# A table of mean nearest-neighbour distance, work function and surface energy for films that contain palladium

Each row of the table is one of 14 films that contain palladium, and the columns give the mean nearest-neighbour distance, work function and surface energy. These numbers were not measured but calculated, with PBEsol in VASP.

| crystal | crystal structure | film | mean nearest-neighbour distance (Å) | work function (eV) | surface energy (J/m²) |
|---|---|---|---|---|---|
| Rb2Pd3Se4(010) | Fddd | 11.1 Å | 2.6430 | 4.2 | 0.773 |
| PdBi(10-10) | NiAs type | 11.1 Å | 2.7885 | 4.3 | 0.803 |
| Pd2SiGe(100) | P2_1 | 14.8 Å | 2.4682 | 4.6 | 0.826 |
| CaPd2P2(100) | I4/mmm | 6.2 Å | 2.4274 | 4.1 | 1.109 |
| LiGaPd2(110) | Heusler | 4.2 Å | 2.5847 | 4.2 | 1.243 |
| NiPdSn2(100) | Pmn2_1 | 7.7 Å | 2.5551 | 4.4 | 1.287 |
| NiPd2IrGe2(001) | P-4m2 | 19.1 Å | 2.4538 | 4.8 | 1.410 |
| AuPd(11-20) | WC type | 5.6 Å | 2.6840 | 5.3 | 1.614 |
| PdIrGe2(010) | Pmc2_1 | 18.6 Å | 2.4584 | 4.5 | 1.694 |
| Co3PdPt2O6(010) | C2/m | 12.7 Å | 1.8944 | 4.7 | 1.746 |
| FePd(10-10) | NiAs type | 9.3 Å | 2.5447 | 4.9 | 1.784 |
| PdIrSi2(100) | Pmn2_1 | 5.3 Å | 2.3534 | 4.9 | 2.024 |
| Mn2CoPd(110) | P4/mmm | 6.2 Å | 2.4630 | 4.7 | 2.157 |
| CoNiPd(110) | I4mm | 3.7 Å | 2.3511 | 5.0 | 2.259 |

The work function spans a range from 4.1 eV for CaPd2P2(100) up to 5.3 eV for AuPd(11-20). These are the smallest and largest values in the table. As a rule, crystals with a higher surface energy also have a larger work function, though the rule does not hold in every case. One exception is given by Mn2CoPd(110) and AuPd(11-20), with values of surface energy of 2.157 J/m² and 1.614 J/m² and values of work function of 4.7 eV and 5.3 eV. Here the crystal with the higher surface energy, Mn2CoPd(110), has the smaller work function.